**The calculated density of states near the Fermi level and formation energy of a set of crystals that contain silver**

Using PBEsol in GPAW 26.7.0, we calculated the density of states near the Fermi level and formation energy of 9 crystals that contain silver, and the results are collected in the table below. The mean atomic mass needs no calculation of this kind, as it follows from the formula alone.

| crystal | mean atomic mass (u) | DOS within 0.2 eV of the Fermi level (states/eV per atom) | formation energy (eV/atom) |
|---|---|---|---|
| Cs2AgAsBr6 (P4/mmm) | 92.8 | 0.13 | -1.1281 |
| In3Ag3Au2 (Pmm2) | 132.8 | 0.26 | -0.0931 |
| AlCuAg2 (Cm) | 76.6 | 0.27 | -0.0829 |
| GaCdAgPt (F-43m) | 121.3 | 0.33 | -0.1455 |
| In4AgAuSn4 (C2) | 123.9 | 0.42 | -0.0704 |
| Ag5Pt3 (Pm) | 140.6 | 0.49 | 0.0136 |
| Ti2Cu5AgW2 (P4mm) | 88.9 | 0.54 | 0.1090 |
| AgW (R-3m) | 145.9 | 0.65 | 0.5757 |
| NbAg3 (Cu3Au type) | 104.1 | 2.15 | 0.5617 |

The density of states near the Fermi level spans the range from 0.13 states/eV per atom for Cs2AgAsBr6 to 2.15 states/eV per atom for NbAg3. Where the density of states near the Fermi level is higher, the formation energy is usually higher as well. The comparison of GaCdAgPt with In3Ag3Au2 goes against the trend. With 0.33 states/eV per atom to 0.26 states/eV per atom, GaCdAgPt has the higher density of states near the Fermi level, but with -0.1455 eV/atom to -0.0931 eV/atom, its formation energy is the lower of the two.

Calculations of this kind cannot tell us whether all of these crystals can actually be made, and some of them exist only on paper.